## Computed Young's modulus and elastic constant C13 for a set of crystals that contain tantalum

The table below lists the Young's modulus and elastic constant C13 of 8 crystals that contain tantalum, as calculated with SevenNet-l3i5 in SevenNet.

```
crystal              Young's modulus (GPa)  C13 (GPa)
Ta2Al8NiCu (P4/mmm)                  124.7      94.56
Ta3Al3N8 (P-6)                        94.7      98.20
ScTaO4 (I-4m2)                       139.7     124.28
TiTa2V2C5 (I4/mmm)                   420.7     128.60
Ta2Al3Ir (P6_3/mmc)                  157.6     143.84
HfTaC2 (P-3m1)                       361.8     149.64
TiTa2NbCo8 (P3m1)                    160.2     167.16
Ta5MoN6 (P-31m)                      403.7     179.85
```

- Of the crystals listed, Ta5MoN6 has the highest elastic constant C13, 179.85 GPa, and Ta2Al8NiCu has the lowest elastic constant C13, 94.56 GPa.
- In general, the elastic constant C13 is higher where the Young's modulus is higher.
- A counterexample is TiTa2V2C5, whose Young's modulus (420.7 GPa) is higher than that of TiTa2NbCo8 (160.2 GPa) but whose elastic constant C13 (128.60 GPa) is lower than the value for TiTa2NbCo8 (167.16 GPa).

Calculations of this kind do not show whether all of these crystals can be made, and some of them exist only on paper.